# Summary of elastic constant C33 and elastic constant C11 across crystals of space group P3m1

Below are 13 crystals of space group P3m1 with their elastic constant C33 and elastic constant C11. All values were calculated with PBEsol in the unnamed code.

| crystal | C33 (GPa) | C11 (GPa) |
|---|---|---|
| ZnHgTeSe | 93.94 | 66 |
| Cd4TeSe3 | 77.32 | 68 |
| MgZnSeS | 98.51 | 93 |
| TiCu | 190.61 | 97 |
| Al3SbAs2 | 127.09 | 117 |
| MgCdO2 | 185.20 | 139 |
| TiAl2Rh | 251.33 | 181 |
| GaB3As4 | 295.16 | 210 |
| TaNbSi | 269.86 | 218 |
| VGaC2 | 109.66 | 286 |
| TaAlCN | 350.75 | 337 |
| GaAlN2 | 374.94 | 361 |
| HfTiWC3 | 535.42 | 569 |

- If you compare two crystals, the one with the higher elastic constant C33 usually has the higher elastic constant C11 as well.
- The trend breaks down for TiCu and VGaC2. Although TiCu has the higher elastic constant C33 of the two (190.61 GPa and 109.66 GPa), its elastic constant C11 is lower than that of VGaC2 (97 GPa and 286 GPa).
- If you take the 3 crystals that contain selenium, their mean elastic constant C33 comes to 89.92 GPa, against 269.00 GPa for the remainder.
- HfTiWC3 has the highest elastic constant C33 in the table, at 535.42 GPa, and Cd4TeSe3 the lowest, at 77.32 GPa.

The calculations don't establish that all of these crystals can be made. Some are purely hypothetical.